Calculated bulk modulus and shear modulus across crystals that contain niobium

The table below collects the calculated bulk modulus and shear modulus of 15 crystals that contain niobium, obtained with MACE-MPA-0 in MACE.

| crystal | structure | bulk modulus (GPa) | shear modulus (GPa) |
|---|---|---|---|
| Na2Li2TaNb3O12 | R3 | 93 | 47.7 |
| Nb6InPb | Pm-3 | 124 | 57.8 |
| Sr2NbAgO6 | Fm-3m | 126 | 22.5 |
| Sr2ZrNbO6 | P4/mmm | 159 | 77.6 |
| HfNb2VSi8 | Imm2 | 159 | 82.8 |
| YNbGe2O8 | I-4 | 184 | 69.9 |
| NbPtSi | half-Heusler | 184 | 19.0 |
| Ti4NbRu5 | P4/m | 223 | 81.6 |
| Nb3Co8Mo | P-4m2 | 227 | 73.6 |
| Nb5SiC6 | P31m | 228 | 65.5 |
| Nb5C6 | P6_3/mcm | 259 | 112.4 |
| TiTa2NbN4 | P2/m | 298 | 85.0 |
| NbWC | P4/nmm | 304 | 131.5 |
| NbVN2 | Imm2 | 327 | 124.3 |
| Hf2Ta3NbC6 | Cm | 333 | 222.4 |

Between Na2Li2TaNb3O12 and Hf2Ta3NbC6 lies the full spread in bulk modulus, from 93 GPa to 333 GPa. In general, a higher bulk modulus goes together with a higher shear modulus, though not in every case. For Nb5SiC6, the bulk modulus of 228 GPa exceeds the 159 GPa of HfNb2VSi8, yet its shear modulus is lower, 65.5 GPa against 82.8 GPa, contrary to the trend. Averaged over the 4 crystals that contain oxygen, the bulk modulus comes to 140 GPa, while the others average 242 GPa.